**Table of density of states near the Fermi level and Fermi velocity: crystals that contain nickel**

I computed the density of states near the Fermi level and Fermi velocity for 13 crystals that contain nickel with MS2, using GPAW, and collect the results in the following table. The structures used here had already been relaxed with PBE.

```
crystal            DOS within 0.2 eV of the Fermi level (states/eV per atom)  mean Fermi velocity (×10⁵ m/s)
Al2NiCu (P4/mmm)                                                         0.2                           8.899
InNi (CsCl type)                                                         0.5                           7.508
AlNi2Ge (Heusler)                                                        0.3                           7.344
NiW3 (Cu3Au type)                                                        0.8                           5.218
MnNi2Ge (Heusler)                                                        0.6                           4.702
NiRuGe2 (P4/mmm)                                                         0.5                           4.430
NiRu (P4/mmm)                                                            1.2                           4.169
NiIrRu2 (P3m1)                                                           0.9                           4.127
NiCuSe2 (P3m1)                                                           0.9                           3.857
NiMo2 (fluorite)                                                         1.2                           3.668
NiPtRu2 (P3m1)                                                           1.2                           3.257
Ni2PBr (R3m)                                                             1.0                           2.743
Ni2RuGe (Heusler)                                                        1.0                           2.288
```

The Fermi velocity and the density of states near the Fermi level tend to move in opposite directions: where the Fermi velocity is higher, the density of states near the Fermi level is mostly lower. I note an exception in NiRu and Ni2PBr: NiRu has the higher Fermi velocity (4.169 ×10⁵ m/s, against 2.743 ×10⁵ m/s for Ni2PBr), while its density of states near the Fermi level of 1.2 states/eV per atom is higher than the 1.0 states/eV per atom of Ni2PBr. The same happens for NiMo2 and Ni2RuGe. Of the two, NiMo2 has the higher Fermi velocity (3.668 ×10⁵ m/s, compared with 2.288 ×10⁵ m/s for Ni2RuGe), and still its density of states near the Fermi level, 1.2 states/eV per atom, is higher than the 1.0 states/eV per atom I get for Ni2RuGe.